### Crystals that contain zirconium: Young's modulus, elastic constant C33, elastic constant C12 and transverse speed of sound

This table contains 9 crystals that contain zirconium with their Young's modulus, elastic constant C33, elastic constant C12 and transverse speed of sound, calculated with PBE in the unnamed code.

```
crystal    structure  Young's modulus (GPa)  C33 (GPa)  C12 (GPa)  transverse speed of sound (km/s)
Zr3Ta2C5        R-3m                 460.95        491      129.6                               4.5
Zr3NbO8       I4/mmm                 262.12        496      118.0                               4.0
ZrCoP2        P4/nmm                 217.28        266      100.3                               3.7
Ba2ZrSnO6     P4/mmm                 222.77        275       77.7                               3.7
Zr2GeSnO8      I-42m                 164.07        263      150.8                               3.1
ZrO2        I4_1/amd                 110.95        210      103.5                               2.9
LaZr2CuO6     P4/mmm                 126.85        293       64.7                               2.8
ZrSn3S8         R-3m                  56.10         75       21.0                               2.4
ZrAs2S6       P4_2/m                  17.32         67        0.6                               1.6
```

The data show a general tendency for Young's modulus to increase as transverse speed of sound increases. One exception: transverse speed of sound is 2.9 km/s for ZrO2 and 2.8 km/s for LaZr2CuO6, while Young's modulus is 110.95 GPa for ZrO2 and 126.85 GPa for LaZr2CuO6, so the Young's modulus of ZrO2 is lower despite its higher transverse speed of sound. The highest transverse speed of sound in the table is that of Zr3Ta2C5 (4.5 km/s), the lowest that of ZrAs2S6 (1.6 km/s).